# Calculated mean nearest-neighbour distance, density of states near the Fermi level and band gap of crystals that contain yttrium

The table below lists the mean nearest-neighbour distance, density of states near the Fermi level and band gap of 9 crystals that contain yttrium, calculated with PBE in VASP.

```
crystal       structure  mean nearest-neighbour distance (Å)  DOS within 0.2 eV of the Fermi level (states/eV per atom)  band gap (eV)
YPt2Sn2          I4/mmm                               2.8144                                                       0.52           0.00
NaYBi            I4/mmm                               3.1605                                                       0.45           0.00
YAuAs2           P4/nmm                               2.8602                                                       0.32           0.00
YSi           rock salt                               2.9067                                                       0.89           0.00
YPt2        cubic Laves                               2.8751                                                       0.58           0.00
YSc2Al2As5          R3m                               2.7001                                                       0.18           0.00
YTiSO2           P4/mmm                               2.2010                                                       0.34           0.00
PrYAl4            F-43m                               2.9686                                                       1.71           0.00
Y6ZnAg            P-6m2                               3.2825                                                       1.24           0.00
```

The largest mean nearest-neighbour distance in the table belongs to Y6ZnAg, at 3.2825 Å. The smallest belongs to YTiSO2, at 2.2010 Å. Crystals with a higher density of states near the Fermi level tend to have a larger mean nearest-neighbour distance as well. YSi and NaYBi run against this tendency. YSi has the higher density of states near the Fermi level of the two (0.89 states/eV per atom against 0.45 states/eV per atom), yet its mean nearest-neighbour distance is smaller (2.9067 Å against 3.1605 Å).